**Fermi velocity and density of states near the Fermi level in a set of crystals that contain platinum**

We used Quantum ESPRESSO with vdW-DF-cx to calculate the Fermi velocity and density of states near the Fermi level of 6 crystals that contain platinum. The table shows what came out. Before these calculations, the crystal structures had been relaxed with PBE. The mean atomic mass column is simply worked out from each formula.

```
crystal  structure  mean atomic mass (u)  mean Fermi velocity (×10⁵ m/s)  DOS within 0.2 eV of the Fermi level (states/eV per atom)
Mg2GaPt      F-43m                    78                            10.0                                                       0.27
Zn2GaPt      F-43m                    99                             8.3                                                       0.32
GaAg2Pt      F-43m                   120                            10.1                                                       0.34
Li2GaPt      F-43m                    70                             8.4                                                       0.35
PtGe2       I4/mmm                   113                             6.1                                                       0.56
PtGe2       P6/mmm                   113                             5.7                                                       0.73
```

Of all the crystals in the table, PtGe2 (P6/mmm) has the highest density of states near the Fermi level (0.73 states/eV per atom) and Mg2GaPt the lowest (0.27 states/eV per atom). Most of the time, the crystals whose Fermi velocity is higher are the ones whose density of states near the Fermi level is lower. One case that goes against this is GaAg2Pt compared with Mg2GaPt. With a Fermi velocity of 10.1 ×10⁵ m/s against 10.0 ×10⁵ m/s, GaAg2Pt has the higher Fermi velocity, but its density of states near the Fermi level of 0.34 states/eV per atom is higher than the 0.27 states/eV per atom of Mg2GaPt.